Below are the surface energy and mean nearest-neighbour distance of 11 films that contain tantalum. Every value was computed with PET-MAD-S 1.6 using UPET.

```
crystal         crystal structure    film  surface energy (J/m²)  mean nearest-neighbour distance (Å)
Ta2NbGe6(001)                C222  20.2 Å                   1.71                                 2.65
TaPd3(100)                 I4/mmm   7.9 Å                   2.18                                 2.65
TaNbRu2(110)               P4/mmm   4.3 Å                   2.58                                 2.62
TaGe2(11-20)               P6_222   6.6 Å                   1.57                                 2.62
TaSi2(0001)                P6_222  13.1 Å                   2.25                                 2.55
TaNb3S8(100)                 Cmmm   4.2 Å                   0.82                                 2.39
ZrTa4C5(100)                 C2/m  13.7 Å                   3.63                                 2.14
Ta2VC3(001)                  Immm  18.3 Å                   3.61                                 2.14
TaNb3V2C6(100)               C2/m   4.6 Å                   3.52                                 2.09
TaB(001)                     Cmcm   4.7 Å                   3.77                                 2.06
Ta2WN3(10-10)               P-62m  17.9 Å                   2.97                                 2.03
```

A larger mean nearest-neighbour distance tends to go with a lower surface energy, although not in every case. Comparing TaPd3(100) and TaNb3S8(100) shows an exception. The mean nearest-neighbour distance is larger for TaPd3(100) (2.65 Å) than for TaNb3S8(100) (2.39 Å). The surface energy, however, is higher for TaPd3(100) (2.18 J/m²) than for TaNb3S8(100) (0.82 J/m²).